The following values of distance to the site's neighbours and change in volume per atom were calculated for 19 point defects in crystals that contain cobalt with MACE-MPA-0, using MACE 0.3.16.

```
crystal     crystal structure                                                               defect  mean distance to neighbours (Å)  change in volume (%)
Co2Mo                I4_1/amd  Ta-doped, −1.2% biaxial strain in the (001) plane, cell of 24 atoms                            2.775                  0.67
Co5Pd                  P4/mmm                                                               10% Cu                            2.539                  0.83
TaNbCo3Ru3              P-4m2                                                             8.33% Ir                            2.712                  0.10
Mn3Co3Sn2                Amm2                                                             16.7% Ti                            2.748                  1.79
Co3NiSi4                   R3                                           Pt-doped, cell of 32 atoms                            2.612                  2.08
Al10CoMo                  R-3                                                               10% Zn                            2.729                 -0.92
CoCuO4                   Cmmm                                           Zn-doped, cell of 24 atoms                            2.016                  1.37
MnCo2Sn               Heusler                                           Pb-doped, cell of 32 atoms                            2.642                  0.96
ScCo3B2                P6/mmm                                                                25% C                            1.971                 -1.89
CoPt                   P4/mmm                                           Al-doped, cell of 32 atoms                            2.705                  0.52
Fe4Co3Ni                Im-3m                                           Mn-doped, cell of 32 atoms                            2.464                 -0.34
Co3IrSi4                   R3                                           Pt-doped, cell of 32 atoms                            2.627                  0.47
CoSi                    P2_13                                                             6.25% Sb                            2.696                  4.43
Fe5CoRh4                 P4/m                                                               10% Pt                            2.690                  1.44
MnCoB4                   Pmm2                                           Ru-doped, cell of 24 atoms                            2.167                  2.57
La2In8Co               P4/mmm                                                             12.5% Pb                            3.404                  1.62
AlCo                    P2_13                                                               25% Si                            2.602                 -3.14
TaNbCo6                P4/mmm                                           Zr-doped, cell of 32 atoms                            2.632                  1.03
Mn2GaCo                 F-43m                                           Ge-doped, cell of 32 atoms                            2.480                 -0.21
```

- The largest distance to the site's neighbours in the table belongs to La2In8Co with 12.5% Pb, at 3.404 Å. The smallest distance to the site's neighbours belongs to ScCo3B2 with 25% C, at 1.971 Å.
- Sorting by the distance to the site's neighbours does not bring the change in volume per atom into any recognizable order.
- AlCo with 25% Si and Zr-doped TaNbCo6 match closely in distance to the site's neighbours (2.602 Å, 2.632 Å) but not in change in volume per atom (-3.14 %, 1.03 %).